## Record of formation energy and bulk modulus for crystals that contain nitrogen

For 7 crystals that contain nitrogen, the formation energy and bulk modulus were calculated with PBEsol using GPAW. The results are tabulated below.

```
crystal           formation energy (eV/atom)  bulk modulus (GPa)
BN (zinc blende)                       -1.36               388.5
TiV3N4 (Pm-3m)                         -1.31               341.0
Sc2InN3 (Immm)                         -1.29               202.2
HfNbCN (P4/mmm)                        -1.17               296.5
ScInN2 (R-3m)                          -0.92               198.3
ScIn2N3 (P3m1)                         -0.56               141.3
AlIn3N4 (P3m1)                         -0.29               149.7
```

The formation energy was highest for AlIn3N4 (-0.29 eV/atom) and lowest for BN (-1.36 eV/atom). The table showed a tendency for the formation energy to be lower in crystals whose bulk modulus was higher. One case ran the other way: HfNbCN, with the higher bulk modulus (296.5 GPa against 202.2 GPa for Sc2InN3), had a formation energy of -1.17 eV/atom, higher than the -1.29 eV/atom of Sc2InN3. Averaged over the 4 crystals that contain indium, the formation energy was -0.77 eV/atom, against -1.28 eV/atom for the rest.